For 15 crystals of space group P4/mmm we have calculated the lattice parameter a and density with PBE+U, using VASP 6.6.1, and the results are collected in the following table. The mean atomic mass listed in the table follows from the formula of each crystal and does not depend on the calculations.

```
crystal	a (Å)	density (g/cm³)	mean atomic mass (u)
SrHf2SnO6	4.137	7.726	65.9
Ce3HfO8	3.804	7.690	60.6
Ba3Ti2SnO9	4.110	6.160	51.4
SrPd2As2	4.329	7.213	90.1
LaPd2As2	4.235	8.255	100.3
NaLaTi2O6	3.924	4.820	35.4
SrTi2SnO6	3.963	5.305	39.8
Sr3Ti2SnO9	4.027	5.278	41.4
LaBi2ClO4	3.988	7.411	82.0
TiSnPb2O6	4.063	8.421	67.7
BaTiSO2	4.152	4.923	49.9
LuBi2ClO4	3.872	8.469	86.5
Mg2ZnCdO4	4.439	5.516	36.3
BaHf2SnO6	4.170	8.126	70.9
EuPd2As2	4.299	8.397	102.9
```

On the whole, crystals with a higher mean atomic mass also tend to have a higher density, although the trend is not without exceptions. The tendency does not hold for SrPd2As2 and TiSnPb2O6. With a higher mean atomic mass (90.1 u against 67.7 u), SrPd2As2 still has a lower density (7.213 g/cm³ against 8.421 g/cm³). Here SrPd2As2 is less dense than TiSnPb2O6 in spite of its heavier atoms. The explanation is the volume per atom, 20.7 Å³ for SrPd2As2 against 13.4 Å³ for TiSnPb2O6, since density is the mean atomic mass divided by this volume. A further exception appears when we compare BaTiSO2 with Mg2ZnCdO4. Although BaTiSO2 has a higher mean atomic mass than Mg2ZnCdO4, 49.9 u as opposed to 36.3 u, its density is lower, at 4.923 g/cm³ compared with 5.516 g/cm³. One might expect BaTiSO2, with its heavier atoms, to be denser than Mg2ZnCdO4. It is less dense because its volume per atom is 16.8 Å³, compared with 10.9 Å³ for Mg2ZnCdO4, and density is the mean atomic mass divided by this volume. The 6 crystals that contain titanium have a mean density of 5.818 g/cm³, while the remaining ones average 7.645 g/cm³.